Reading a table of crystals that contain germanium: static permittivity, birefringence and density

The table below lists the static permittivity, birefringence and density of 12 crystals that contain germanium, all calculated with r2SCAN+D3(BJ) in the unnamed code.

| crystal | static relative permittivity | birefringence, extraordinary less ordinary index | density (g/cm³) |
|---|---|---|---|
| Ge3N4 (I-43d) | 11.2 | 0.00 | 5.82 |
| La2MgGeO6 (R-3) | 24.6 | -0.04 | 6.74 |
| GeC (P3m1) | 10.5 | 0.04 | 5.96 |
| Hf2SiGeO8 (I-4m2) | 12.9 | 0.08 | 7.28 |
| GeO2 (P3_121) | 6.0 | 0.03 | 4.35 |
| Sr2SiGeO6 (Fm-3m) | 18.4 | 0.00 | 6.01 |
| Zr2SiGeO8 (I-4m2) | 13.6 | 0.07 | 5.04 |
| ThGeO4 (I4_1/a) | 18.5 | 0.00 | 8.05 |
| GeN2 (Pa-3) | 14.4 | 0.00 | 6.59 |
| ThGeO4 (I4_1/amd) | 13.4 | 0.07 | 7.13 |
| GeO2 (rutile) | 12.6 | 0.08 | 6.27 |
| GeSe2 (I-42d) | 9.7 | 0.08 | 4.72 |

The static permittivity and the density broadly rise together: the crystals with a higher static permittivity are, for the most part, those with a higher density. This does not hold for every pair. Although the static permittivity of Sr2SiGeO6 (18.4) is higher than that of Hf2SiGeO8 (12.9), the density of Sr2SiGeO6 is lower: 6.01 g/cm³ against 7.28 g/cm³. The static permittivity hardly distinguishes Zr2SiGeO8 (13.6) from ThGeO4 (I4_1/amd) (13.4), yet their densities differ markedly, at 5.04 g/cm³ and 7.13 g/cm³. No crystal in the table exceeds the density of ThGeO4 (I4_1/a), which is 8.05 g/cm³, and none falls below that of GeO2 (P3_121), which is 4.35 g/cm³.